We ran PET-OMAD-S calculations in UPET for 6 point defects in crystals that contain zinc. The table shows the resulting outward shift of the neighbours, defect formation energy and maximum shift of a host atom.

```
crystal    crystal structure                                                                         defect  mean outward shift of neighbours (Å)  defect formation energy (eV)  max. shift of a host atom (Å)
BaZnGaPt                 R3m                                            Ga-on-Pt antisite, cell of 32 atoms                                   0.0                         1.131                           0.06
HfZn2            cubic Laves                                            Zn-on-Hf antisite, cell of 24 atoms                                   0.0                        -0.104                           0.10
ZnHgTeS                 P3m1                                                   Hg vacancy, cell of 35 atoms                                  -0.1                         1.809                           0.25
ZnCdSeS                 Pmm2  Zn-on-Cd antisite, +0.75% biaxial strain in the (100) plane, cell of 32 atoms                                  -0.2                        -0.216                           0.16
ZnS                 wurtzite                                                    S vacancy, cell of 35 atoms                                  -0.3                         3.670                           0.52
MgZnCdTe3               P3m1                                    Te vacancy (next to 4 Mg), cell of 47 atoms                                  -0.4                         3.281                           0.62
```

Crystals with a larger maximum shift of a host atom tend to have a smaller outward shift of the neighbours. Take the Hg vacancy in ZnHgTeS and the Zn-on-Cd antisite in ZnCdSeS. The maximum shift of a host atom of the Hg vacancy in ZnHgTeS is larger (0.25 Å vs. 0.16 Å), but its outward shift of the neighbours is larger (-0.1 Å vs. -0.2 Å). This goes against the trend.

The defects are neutral. Their energies are for atoms exchanged with the pure elements.